For 6 crystals of space group P3_121, the band gaps were calculated with PBE+D3(BJ) using GPAW. The values are given below. The structures used were not relaxed with the present method but had been relaxed earlier with PBE. No calculation is needed for the mean atomic mass, which is fixed by the formula of each crystal.

| crystal | band gap (eV) | mean atomic mass (u) |
|---|---|---|
| AlPO4 | 5.6 | 20 |
| AlAsO4 | 3.9 | 28 |
| GeO2 | 3.3 | 35 |
| AlSbO4 | 2.7 | 35 |
| AlBiO4 | 1.3 | 50 |
| Te | 0.2 | 128 |

- A higher mean atomic mass mostly goes together with a smaller band gap in this table.
- The smallest band gap is obtained for Te (0.2 eV) and the largest band gap for AlPO4 (5.6 eV).
- A steady decrease in band gap is seen when one element is replaced by the next one down its group: AlPO4 5.6 eV, AlAsO4 3.9 eV, AlSbO4 2.7 eV, AlBiO4 1.3 eV.